# Calculated maximum zone-centre phonon frequency without LO shift, density, elastic constant C44 and volume per atom of crystals of three elements

For 6 crystals of three elements, we calculated the maximum zone-centre phonon frequency without LO shift, density, elastic constant C44 and volume per atom with PBE+D3(BJ), using SIESTA 5.4.2. The results are collected in the table below.

| crystal | structure | max. phonon at Γ, no LO shift (cm⁻¹) | density (g/cm³) | C44 (GPa) | volume per atom (Å³) |
|---|---|---|---|---|---|
| Ga2TeSe | P-6m2 | 294 | 5.151 | 15.50 | 27.89 |
| BiSbSe3 | R3m | 199 | 6.791 | 37.60 | 27.76 |
| CaZn3O4 | P-43m | 514 | 4.719 | 27.57 | 13.21 |
| Li2CuBr3 | P-3m1 | 384 | 4.508 | 18.57 | 19.47 |
| Mg3Ag2Te4 | P-43m | 271 | 4.778 | 9.26 | 30.85 |
| BiSbI6 | R3 | 156 | 5.554 | 7.92 | 40.82 |

In general, the elastic constant C44 is lower where the volume per atom is larger, with some exceptions. Compared with CaZn3O4, BiSbSe3 has a larger volume per atom (27.76 Å³ versus 13.21 Å³) but an elastic constant C44 that is higher (37.60 GPa versus 27.57 GPa), contrary to the general tendency. Although the volume per atom of Ga2TeSe (27.89 Å³) is close to that of BiSbSe3 (27.76 Å³), their elastic constants C44 differ clearly, at 15.50 GPa and 37.60 GPa. The elastic constant C44 ranges from 7.92 GPa for BiSbI6 to 37.60 GPa for BiSbSe3.